The minimum direct gap, formation energy and volume per atom of 11 crystals that contain arsenic were computed at the LDA level with GPAW. The table below gives the results.

| crystal | minimum direct gap (eV) | formation energy (eV/atom) | volume per atom (Å³) |
|---|---|---|---|
| BiAsTeSe2 (R3m) | 0.3 | -0.1490 | 25.7 |
| SrZnAsF (P4/nmm) | 0.6 | -2.0055 | 17.9 |
| Al3AsP2 (Imm2) | 1.4 | -0.5598 | 20.8 |
| SrLiAs (P-6m2) | 0.8 | -0.9923 | 22.7 |
| B6AsP2N3 (P31m) | 0.3 | -0.2802 | 8.8 |
| GaInAsP (Pmm2) | 0.3 | -0.2628 | 23.4 |
| Al4As3P (I-42m) | 1.3 | -0.5027 | 21.8 |
| Al2In2As3P (Cm) | 0.7 | -0.3321 | 24.0 |
| Al2GaAsP2 (P3m1) | 1.6 | -0.4807 | 20.8 |
| Ca2AsI (R-3m) | 1.6 | -1.6075 | 28.6 |
| Al4SbAs2P (Amm2) | 0.7 | -0.3815 | 23.2 |

Of all entries, Ca2AsI gave the largest volume per atom (28.6 Å³) and B6AsP2N3 the smallest (8.8 Å³). In this set, the volume per atom did not follow the formation energy in any clear way. LDA usually gives volumes slightly smaller than measured, and so densities slightly too high. Not all of these crystals are necessarily obtainable in practice, and some are purely hypothetical. Calculations of this kind did not settle that question.